## Crystals of space group Pmc2_1 that contain silver: calculated shear modulus, maximum zone-centre phonon frequency without LO shift and lattice parameter a

Consider the 6 crystals of space group Pmc2_1 that contain silver in the table below, whose shear modulus, maximum zone-centre phonon frequency without LO shift and lattice parameter a have been obtained from MACE-MPA-0 calculations run in MACE.

```
crystal     shear modulus (GPa)  max. phonon at Γ, no LO shift (cm⁻¹)  a (Å)
ScTaGa2Ag2                39.23                                221.88   3.95
Mg2AgBiO4                 22.43                                562.00   3.16
Ce2InCoAg                 21.62                                150.14   3.77
InAgSnO4                  19.38                                576.70   3.30
Zn2AgBiO4                 15.13                                516.04   3.16
TaNbAg2S6                 11.89                                423.09   3.48
```

Taking the 3 crystals that contain oxygen as one group, we find a mean lattice parameter a of 3.21 Å, and for all other crystals 3.73 Å. There is a general tendency for the lattice parameter a to be smaller in crystals whose maximum zone-centre phonon frequency without LO shift is higher, even if not every pair follows it. InAgSnO4 and Zn2AgBiO4 go against this tendency. InAgSnO4 has the higher maximum zone-centre phonon frequency without LO shift (576.70 cm⁻¹ against 516.04 cm⁻¹), yet its lattice parameter a is larger: 3.30 Å against 3.16 Å.